Minimum direct gap, longitudinal speed of sound and Young's modulus of crystals that contain zinc from calculation

Here you find 18 crystals that contain zinc with their minimum direct gap, longitudinal speed of sound and Young's modulus, each calculated with PBEsol in VASP 6.6.1. Not every crystal here is known to exist. Calculations of this kind do not show which ones can be made.

```
crystal,minimum direct gap (eV),longitudinal speed of sound (km/s),Young's modulus (GPa)
MgZnW2O8 (P2),3.13,5.646,165
Ba2ZnWO6 (Fm-3m),3.11,5.401,164
ZnWO4 (P2/c),2.84,5.457,153
ZnCdGe2O6 (R3),2.04,5.876,139
ZnBeS2 (I-42d),2.98,6.593,122
ZnCdW2O8 (P2),2.94,4.973,115
MgZn8CdO10 (P3m1),0.25,5.801,102
ZnCu2GeS4 (I-42m),0.44,5.457,94
CdZnS2 (R3m),1.27,4.668,64
ZnCdSe2 (P-4m2),0.72,3.945,56
MgZnCd2S4 (R3m),1.51,4.718,54
MgZnCd2S4 (Pm),1.64,4.719,54
ZnGa2Te4 (I-4),1.10,3.331,54
MgZnSe2 (P6_3mc),1.56,4.393,53
Mg3Zn2CdSe6 (P3m1),1.22,4.194,47
ZnCd3TeSe3 (P3m1),0.48,3.612,45
MgZnHg2Te4 (Pmm2),0.23,3.124,40
Na2ZnSnSe3S (Cm),0.58,3.406,30
```

The Young's modulus is highest for MgZnW2O8, at 165 GPa, and lowest for Na2ZnSnSe3S, at 30 GPa. You can see a tendency for the longitudinal speed of sound to be higher where the Young's modulus is higher.

Ba2ZnWO6 and MgZn8CdO10 go against the tendency. The Young's modulus of Ba2ZnWO6 is higher (164 GPa, compared with 102 GPa), and still its longitudinal speed of sound is lower: 5.401 km/s compared with 5.801 km/s. Averaged over the 4 crystals that contain tungsten, the Young's modulus comes to 149 GPa. The other crystals give a mean of 68 GPa.